### Minimum direct gaps across crystals of space group Pnma

Below are minimum direct gaps of 8 crystals of space group Pnma. None of the values is measured. They were computed in FLEUR with WC. Structure relaxation used a different method: PBEsol. The formula determines the mean atomic mass. No calculation was involved.

| crystal | minimum direct gap (eV) | mean atomic mass (u) |
|---|---|---|
| CdSnO3 | 0.91 | 55.8 |
| Rb2S | 2.08 | 67.7 |
| HfCdO3 | 2.45 | 67.8 |
| CsPbBr3 | 2.85 | 116.0 |
| PbBr2 | 3.16 | 122.3 |
| LaScO3 | 3.92 | 46.4 |
| PbF2 | 4.47 | 81.7 |
| ScAlO3 | 4.84 | 24.0 |

Knowing the minimum direct gap of a crystal here says little about its mean atomic mass. The minimum direct gap spans from 0.91 eV for CdSnO3 to 4.84 eV for ScAlO3.